### Poisson's ratio and maximum zone-centre phonon frequency without LO shift of crystals that contain titanium

The table lists the Poisson's ratio and maximum zone-centre phonon frequency without LO shift of 9 crystals that contain titanium, calculated with PET-MAD-S 1.6 in UPET 0.3.1.

```
crystal,Poisson's ratio,"max. phonon at Γ, no LO shift (cm⁻¹)"
HfTi2CN2 (Immm),0.2262,679
Ti2VC3 (I4/mmm),0.2103,674
Ti8CN3 (P2/m),0.2446,658
Ti4TaC2N3 (R3m),0.2395,645
Zr2Ti2CN3 (R-3m),0.2314,620
Ti2AlGa (Pmmm),0.2457,334
CsTiTlCl6 (P3m1),0.2677,322
TiAlRu2 (Heusler),0.2819,315
TiRu (CsCl type),0.2447,218
```

Where the Poisson's ratio is higher, the maximum zone-centre phonon frequency without LO shift is mostly lower. The tendency does not hold for Ti8CN3 and Zr2Ti2CN3. Although the Poisson's ratio of Ti8CN3, 0.2446, is higher than that of Zr2Ti2CN3, 0.2314, its maximum zone-centre phonon frequency without LO shift of 658 cm⁻¹ is higher than the 620 cm⁻¹ of Zr2Ti2CN3. CsTiTlCl6 compared with TiRu gives a second exception. Its Poisson's ratio is higher (0.2677 against 0.2447), and its maximum zone-centre phonon frequency without LO shift is nevertheless higher (322 cm⁻¹ against 218 cm⁻¹). Although their Poisson's ratios are close (0.2446 for Ti8CN3, 0.2447 for TiRu), the maximum zone-centre phonon frequency without LO shift of Ti8CN3 is 658 cm⁻¹ and that of TiRu is 218 cm⁻¹. At 0.2819, the Poisson's ratio of TiAlRu2 is the highest in the table. The lowest is that of Ti2VC3, at 0.2103.